### Crystals of space group Cmc2_1: band gap and formation energy

We calculated the band gap and formation energy of 9 crystals of space group Cmc2_1 with r2SCAN, using GPAW. The table shows the results. The mean atomic mass in the table is not a calculated result but follows directly from the formula.

```
crystal  band gap (eV)  mean atomic mass (u)  formation energy (eV/atom)
Mg3Se2S          3.587                    44                       -1.54
Cs2S3            1.662                    72                       -1.02
Cs2Te3           0.773                   130                       -0.92
B3SbP2           0.636                    36                       -0.11
GeSnTe4          0.000                   117                       -0.07
Cs2Se3           1.049                   101                       -1.00
Na2Se2S          0.991                    47                       -0.77
Zn3Te2S          2.061                    81                       -0.69
MoP2             0.000                    53                       -0.56
```

For Cs2S3 1.662 eV, Cs2Se3 1.049 eV, Cs2Te3 0.773 eV, one element goes down its group from crystal to crystal, and each step lowers the band gap. The formation energy and the band gap tend to move in opposite directions: a higher formation energy usually goes with a smaller band gap. Zn3Te2S goes against this tendency: its formation energy is higher than that of Cs2Te3 (-0.69 eV/atom against -0.92 eV/atom), yet its band gap is larger (2.061 eV against 0.773 eV).